The table lists the volume per atom, maximum zone-centre phonon frequency without LO shift and density of 8 crystals of the CsCl type that contain iridium. All values were calculated with PET-OMAD-S in UPET 0.3.1.

| crystal | volume per atom (Å³) | max. phonon at Γ, no LO shift (cm⁻¹) | density (g/cm³) |
|---|---|---|---|
| AlIr | 13.35 | 286.0 | 13.630 |
| CuIr | 12.66 | 244.8 | 16.771 |
| ScIr | 16.21 | 210.9 | 12.150 |
| GaIr | 13.76 | 178.5 | 15.804 |
| AuIr | 15.49 | 177.4 | 20.859 |
| YIr | 19.36 | 151.5 | 12.053 |
| LuIr | 18.25 | 125.7 | 16.705 |
| IrPb | 18.83 | 104.2 | 17.611 |

There is a negative tendency. Where the maximum zone-centre phonon frequency without LO shift is higher, the volume per atom is mostly smaller. An exception: AlIr has a higher maximum zone-centre phonon frequency without LO shift than CuIr (286.0 cm⁻¹ against 244.8 cm⁻¹). Its volume per atom is larger all the same (13.35 Å³ against 12.66 Å³). The volume per atom ranges from 12.66 Å³ for CuIr to 19.36 Å³ for YIr.